For 8 crystals that contain arsenic, the formation energy and density were calculated with LDA in CP2K, and the results are collected in the table.

```json
[
  {"crystal": "AlGaIn2As4 (Amm2)", "formation energy (eV/atom)": -0.295, "density (g/cm³)": 5.2},
  {"crystal": "Al3Ga2Sb3As2 (R3m)", "formation energy (eV/atom)": -0.245, "density (g/cm³)": 4.7},
  {"crystal": "CrAsSe3 (C2/m)", "formation energy (eV/atom)": -0.225, "density (g/cm³)": 5.7},
  {"crystal": "MgSnAs2 (P3m1)", "formation energy (eV/atom)": -0.211, "density (g/cm³)": 4.5},
  {"crystal": "SnAs2Te2Se2 (R3m)", "formation energy (eV/atom)": -0.144, "density (g/cm³)": 6.4},
  {"crystal": "GaInSbAs (R3m)", "formation energy (eV/atom)": -0.107, "density (g/cm³)": 5.7},
  {"crystal": "FeAgAs (P4/nmm)", "formation energy (eV/atom)": -0.009, "density (g/cm³)": 9.2},
  {"crystal": "Ga2B3SbAs6 (P3m1)", "formation energy (eV/atom)": 0.240, "density (g/cm³)": 6.1}
]
```

As a rule, the crystals with the higher formation energy are also those whose density is higher. One counterexample is MgSnAs2, whose formation energy of -0.211 eV/atom is higher than that of AlGaIn2As4 (-0.295 eV/atom), although its density, 4.5 g/cm³, is lower than the 5.2 g/cm³ of AlGaIn2As4.